For 6 crystals of space group C2/m, the table gives the density and density of states near the Fermi level as calculated with PBEsol in Quantum ESPRESSO.

```
crystal,density (g/cm³),DOS within 0.2 eV of the Fermi level (states/eV per atom)
Ti5C2N3,5.33,0.3
ZrTiN2,6.54,0.4
CsLaNi4As4,7.10,0.7
Cr3Fe4,8.21,0.9
FeNiMo4B4,8.94,0.5
Ni5Pt,11.95,1.6
```

- Crystals with a higher density of states near the Fermi level mostly have a higher density as well.
- The tendency does not hold for CsLaNi4As4 and FeNiMo4B4. With 0.7 states/eV per atom against 0.5 states/eV per atom, CsLaNi4As4 has the higher density of states near the Fermi level, yet its density (7.10 g/cm³) is lower than that of FeNiMo4B4 (8.94 g/cm³).
- The density ranges from 5.33 g/cm³ for Ti5C2N3 to 11.95 g/cm³ for Ni5Pt.
- A mean density of 9.33 g/cm³ holds for the 3 crystals that contain nickel, against 6.69 g/cm³ for the remaining ones.